# Calculated band gaps of crystals that contain chlorine

Below are the band gaps of 10 crystals that contain chlorine. They were calculated, not measured. The method was HSE06, and the program was Quantum ESPRESSO 7.5. The calculations used structures relaxed earlier with PBE. The column of mean atomic mass was not calculated. It is derived from each formula.

| crystal | structure | mean atomic mass (u) | band gap (eV) |
|---|---|---|---|
| Na4MnNiCl8 | P2/m | 35 | 3.1 |
| Li3BrCl2 | P-6m2 | 29 | 5.7 |
| Na2MnCl4 | Pbam | 35 | 4.9 |
| YCl3 | ReO3 type | 49 | 5.3 |
| BaCl2 | fluorite | 69 | 6.7 |
| CaCl2 | fluorite | 37 | 6.3 |
| SrCl2 | fluorite | 53 | 6.5 |
| LaCl3 | P6_3/m | 61 | 5.7 |
| RbClO4 | F-43m | 31 | 6.9 |
| Na2YAuCl6 | Fm-3m | 54 | 3.2 |

The mean atomic mass and the band gap show no clear relation in this table. The series CaCl2 6.3 eV, SrCl2 6.5 eV, BaCl2 6.7 eV follows one group of the periodic table downward. Each step raises the band gap.